Crystals that contain cobalt and their formation energy, density of states near the Fermi level, mean nearest-neighbour distance and net spin moment per atom

Each row is one of 9 crystals that contain cobalt. The columns give the formation energy, density of states near the Fermi level, mean nearest-neighbour distance and net spin moment per atom. These were calculated in Quantum ESPRESSO with WC.

\begin{tabular}{lrrrr}
\hline
crystal & formation energy (eV/atom) & DOS within 0.2 eV of the Fermi level (states/eV per atom) & mean nearest-neighbour distance (Å) & net moment per atom (μB) \\
\hline
Al3Co4Ge (Pmmm) & -0.47 & 0.54 & 2.427 & 0.17 \\
CoSi (CsCl type) & -0.46 & 0.90 & 2.388 & 0.23 \\
FeCoB2 (P2\_1/m) & -0.40 & 0.47 & 1.967 & 0.00 \\
ZrCo2Sn (Heusler) & -0.39 & 0.30 & 2.689 & 0.50 \\
AlCoNiIr (F-43m) & -0.28 & 0.77 & 2.507 & 0.54 \\
AlCoCuIr (F-43m) & -0.24 & 1.01 & 2.517 & 0.27 \\
CoNi2 (CdI2 type) & 0.00 & 1.16 & 2.445 & 1.00 \\
AlCo2Cu (P-6m2) & 0.02 & 1.18 & 2.464 & 0.57 \\
AlCoAgIr (F-43m) & 0.03 & 1.05 & 2.615 & 0.31 \\
\hline
\end{tabular}

The largest value of the net spin moment per atom is 1.00 μB, for CoNi2. The smallest is 0.00 μB, for FeCoB2. Crystals with a higher formation energy mostly have a larger net spin moment per atom. Compare AlCoCuIr and ZrCo2Sn. AlCoCuIr has a higher formation energy, -0.24 eV/atom against -0.39 eV/atom. Yet its net spin moment per atom is smaller, 0.27 μB against 0.50 μB. A further exception is AlCoAgIr compared with AlCoNiIr. The formation energy of AlCoAgIr is higher, 0.03 eV/atom compared with -0.28 eV/atom. Yet its net spin moment per atom, 0.31 μB, is smaller than the 0.54 μB of AlCoNiIr.